## Table of volume per atom, density of states near the Fermi level and formation energy for crystals of space group Pm

We calculated the volume per atom, density of states near the Fermi level and formation energy of 6 crystals of space group Pm with PBE in VASP 6.6.1. The results are collected in the table below. The column with the mean atomic mass was not calculated. It is obtained from the formula of each crystal. PBE usually gives volumes slightly larger than measured, and so densities slightly too low.

```
crystal     volume per atom (Å³)  DOS within 0.2 eV of the Fermi level (states/eV per atom)  formation energy (eV/atom)  mean atomic mass (u)
CoPt2RuSi4                14.036                                                       0.25                       -0.63                  82.8
CoPt3Si4                  14.389                                                       0.29                       -0.66                  94.6
Zn3Ga2Pt3                 15.212                                                       0.33                       -0.44                 115.1
Al4NiPtIr2                13.987                                                       0.39                       -0.79                  93.3
Ti3VB4                    10.246                                                       0.49                       -0.83                  29.7
Ti3PtSi4                  14.930                                                       0.64                       -0.59                  56.4
```

Zn3Ga2Pt3 has the largest volume per atom, 15.212 Å³. Ti3VB4 has the smallest, 10.246 Å³. As a rule of thumb for this table, the larger the volume per atom, the higher the formation energy. Not every pair of crystals follows it. CoPt3Si4 and CoPt2RuSi4 do not follow this tendency. CoPt3Si4 has the larger volume per atom (14.389 Å³ against 14.036 Å³), but its formation energy is lower (-0.66 eV/atom against -0.63 eV/atom). Although CoPt2RuSi4 and Al4NiPtIr2 are almost equal in volume per atom (14.036 Å³, 13.987 Å³), they differ clearly in formation energy (-0.63 eV/atom, -0.79 eV/atom).